**Mean nearest-neighbour distance, maximum zone-centre phonon frequency without LO shift, density of states near the Fermi level and minimum optical phonon frequency computed for crystals of space group Pmmm**

Below are calculated values of the mean nearest-neighbour distance, maximum zone-centre phonon frequency without LO shift, density of states near the Fermi level and minimum optical phonon frequency for 16 crystals of space group Pmmm, obtained with PBE in the unnamed code.

```
crystal     mean nearest-neighbour distance (Å)  max. phonon at Γ, no LO shift (cm⁻¹)  DOS within 0.2 eV of the Fermi level (states/eV per atom)  min. optical phonon at Γ (cm⁻¹)
Mn2HgSn                                   2.879                                 174.9                                                        0.8                            53.42
BaSrGa4                                   2.869                                 207.1                                                        0.5                            67.77
BaCaGa4                                   2.820                                 222.4                                                        0.5                            56.20
Ti2AlGa                                   2.803                                 308.2                                                        0.8                           143.75
BaMgGa4                                   2.756                                 252.1                                                        0.5                            38.22
ZrTiSi2                                   2.714                                 363.8                                                        0.5                            31.94
Mn2HgGe                                   2.680                                 218.9                                                        0.7                            61.29
Ti2SiGe                                   2.637                                 354.1                                                        0.6                            81.08
HfTi2TaSi4                                2.626                                 368.6                                                        0.6                           -33.89
Zr2NbVSi4                                 2.608                                 370.8                                                        0.5                           -74.63
TiNbSi2                                   2.604                                 388.6                                                        0.6                           -69.87
TiTaSi2                                   2.600                                 387.8                                                        0.6                           -58.15
Ti3VSi2Ge2                                2.585                                 355.4                                                        0.7                            46.88
HfTi2VSi4                                 2.579                                 378.8                                                        0.6                           -34.59
NbCoSi2                                   2.560                                 405.9                                                        0.8                          -150.69
HfWSiC                                    2.410                                 480.1                                                        0.6                          -202.48
```

Of all the crystals listed, Ti2AlGa has the highest minimum optical phonon frequency (143.75 cm⁻¹) and HfWSiC the lowest (-202.48 cm⁻¹). There is a general tendency for the minimum optical phonon frequency to be lower where the maximum zone-centre phonon frequency without LO shift is higher. Ti2AlGa and Mn2HgSn go against this tendency: with a maximum zone-centre phonon frequency without LO shift of 308.2 cm⁻¹, Ti2AlGa exceeds Mn2HgSn (174.9 cm⁻¹) in this respect, yet its minimum optical phonon frequency, 143.75 cm⁻¹, is higher than that of Mn2HgSn, 53.42 cm⁻¹. A further case is Ti2SiGe compared with BaCaGa4: the maximum zone-centre phonon frequency without LO shift of Ti2SiGe is higher (354.1 cm⁻¹ against 222.4 cm⁻¹), and still its minimum optical phonon frequency of 81.08 cm⁻¹ is higher than the 56.20 cm⁻¹ found for BaCaGa4. Going down the group in the series BaMgGa4 38.22 cm⁻¹, BaCaGa4 56.20 cm⁻¹, BaSrGa4 67.77 cm⁻¹, the minimum optical phonon frequency rises at every step. For reading the phonon table, a negative frequency is the usual way of writing an imaginary one, and it tells us that the structure is not stable in the form considered here.